Listed below are 20 crystals that contain scandium together with their transverse speed of sound and elastic constant C11. The values come from PET-OMAD-S calculations performed in UPET.

```
crystal       structure  transverse speed of sound (km/s)  C11 (GPa)
Sc2AlN3          I4/mmm                             6.244      433.2
YSc2Al3N6          P3m1                             5.558      427.0
Sc3AlN4           Pm-3m                             6.247      418.6
ScN           rock salt                             6.075      404.2
YSc4N5             R-3m                             5.681      400.4
Sc4InN5          I4/mmm                             5.075      399.6
YSc2GaN4         I4/mmm                             4.689      328.2
Y6ScAlN8           R-3m                             4.382      314.6
ScInN2         I4_1/amd                             4.074      292.0
ScRu          CsCl type                             2.525      227.2
Sc2AlInN4          P3m1                             3.240      226.6
ScNi2Sn         Heusler                             2.622      176.9
ScAlP2             R-3m                             3.955      176.5
Sc5GaP6          P4/mmm                             3.558      172.2
Sc2GeS4           I-4m2                             3.441      169.3
ScAl2       cubic Laves                             4.423      167.9
LaScO3            P-6m2                             3.009      160.6
Sc2GaAg          P4/mmm                             2.410      145.5
Sc2AlGaSe6           R3                             2.350      109.5
Cs2NaScF6         Fm-3m                             2.167       60.6
```

The transverse speed of sound is highest for Sc3AlN4 and lowest for Cs2NaScF6, with values of 6.247 km/s and 2.167 km/s respectively. In general, the elastic constant C11 rises with the transverse speed of sound, though not in every case.

The trend does not hold for ScAl2 and ScRu. Although the transverse speed of sound of ScAl2 is higher (4.423 km/s compared with 2.525 km/s), its elastic constant C11 of 167.9 GPa is lower than the 227.2 GPa of ScRu. Of the crystals in the table, 10 contain nitrogen. Their mean transverse speed of sound is 5.127 km/s, while that of the rest is 3.046 km/s.